### Table of crystals of space group R3 with their band gap and lattice parameter a

Calculations with PW91, run in VASP 6.6.1, provide the band gap and lattice parameter a of the 9 crystals of space group R3 in the table below. The mean atomic mass in the table follows from the formula rather than from the calculations.

<table>
<tr><th>crystal</th><th>band gap (eV)</th><th>a (Å)</th><th>mean atomic mass (u)</th></tr>
<tr><td>Li2TaNbSe6</td><td>0.39</td><td>6.65</td><td>76</td></tr>
<tr><td>Li2TaNbS6</td><td>0.85</td><td>6.33</td><td>48</td></tr>
<tr><td>KLiTaNbO6</td><td>2.68</td><td>5.61</td><td>42</td></tr>
<tr><td>Li2TaNbO6</td><td>3.37</td><td>5.20</td><td>38</td></tr>
<tr><td>Ga3InO6</td><td>1.88</td><td>5.19</td><td>42</td></tr>
<tr><td>AlGa2InO6</td><td>2.44</td><td>5.12</td><td>38</td></tr>
<tr><td>Al2GaInO6</td><td>2.91</td><td>5.07</td><td>33</td></tr>
<tr><td>Al3InO6</td><td>3.54</td><td>5.00</td><td>29</td></tr>
<tr><td>LiTaNbHO6</td><td>2.89</td><td>4.90</td><td>38</td></tr>
</table>

The lattice parameter a and the mean atomic mass tend to rise together: a larger lattice parameter a usually comes with a higher mean atomic mass. The tendency does not hold for Al2GaInO6 and LiTaNbHO6. Although Al2GaInO6 has a larger lattice parameter a (5.07 Å against 4.90 Å), its mean atomic mass is lower than that of LiTaNbHO6 (33 u against 38 u). In the series Li2TaNbO6 5.20 Å, Li2TaNbS6 6.33 Å, Li2TaNbSe6 6.65 Å, only one element changes, moving down its group, and the lattice parameter a increases at every step. On average, the lattice parameter a is 5.74 Å for the 5 crystals that contain niobium and 5.10 Å for the rest. Of all entries, Li2TaNbSe6 has the largest lattice parameter a, at 6.65 Å, and LiTaNbHO6 the smallest lattice parameter a, at 4.90 Å.